Computed outward shift of the neighbours and maximum shift of a host atom for oxygen vacancies in crystals that contain oxygen

The table lists the calculated outward shift of the neighbours and maximum shift of a host atom of 14 oxygen vacancies in crystals that contain oxygen. All values were obtained with PBEsol in VASP.

| crystal | crystal structure | defect | mean outward shift of neighbours (Å) | max. shift of a host atom (Å) |
|---|---|---|---|---|
| ZrHf2TiO8 | I-42m | O vacancy (3-fold site), cell of 23 atoms | -0.03 | 0.237 |
| HfTiO4 | C2/m | O vacancy (site 2 of 4), cell of 35 atoms | 0.01 | 0.124 |
| Ba3ZrTi2O9 | Cmm2 | O vacancy (next to 1 Ti and 1 Zr), cell of 29 atoms | 0.12 | 0.137 |
| MgZnO2 | I4_1/amd | O vacancy, cell of 31 atoms | -0.06 | 0.429 |
| Be5SO4 | R3m | O vacancy (site 3 of 4), cell of 39 atoms | 0.01 | 0.060 |
| Sc2SO2 | P6_3/mmc | O vacancy, cell of 29 atoms | 0.06 | 0.072 |
| HfTi3O8 | Cm | O vacancy (site 3 of 8), cell of 35 atoms | 0.10 | 0.138 |
| Al3InO6 | R3 | O vacancy (4-fold site), cell of 39 atoms | -0.05 | 0.516 |
| AlHO2 | Pmn2_1 | O vacancy (site 2 of 2), cell of 31 atoms | -1.18 | 1.177 |
| BaSr2Ti3O9 | P4/mmm | O vacancy (site 4 of 4), cell of 29 atoms | 0.09 | 0.167 |
| WO2 | Cmcm | O vacancy, cell of 23 atoms | -0.09 | 0.392 |
| TiSnPb2O6 | Amm2 | O vacancy (site 2 of 5), cell of 29 atoms | -0.24 | 0.642 |
| ScInSi2O7 | C2 | O vacancy (site 4 of 4), cell of 32 atoms | -0.17 | 0.317 |
| SiO2 | P4_32_12 | O vacancy, cell of 23 atoms | -0.30 | 0.830 |

In general, a larger outward shift of the neighbours is accompanied by a smaller maximum shift of a host atom. This trend is not followed by the O vacancy in HfTi3O8 and the O vacancy in Be5SO4. For the O vacancy in HfTi3O8, the outward shift of the neighbours is 0.10 Å and the maximum shift of a host atom is 0.138 Å, while for the O vacancy in Be5SO4 they are 0.01 Å and 0.060 Å. Thus the outward shift of the neighbours of the O vacancy in HfTi3O8 is larger, but its maximum shift of a host atom is larger. A further exception is found for the O vacancy in Al3InO6 and the O vacancy in ScInSi2O7: the O vacancy in Al3InO6 has the larger outward shift of the neighbours of the two (-0.05 Å against -0.17 Å), yet its maximum shift of a host atom (0.516 Å) is larger than that of the O vacancy in ScInSi2O7 (0.317 Å). With 1.177 Å, the O vacancy in AlHO2 has the largest maximum shift of a host atom of all crystals in the table, whereas the maximum shift of a host atom of the O vacancy in Be5SO4 is smallest, at 0.060 Å.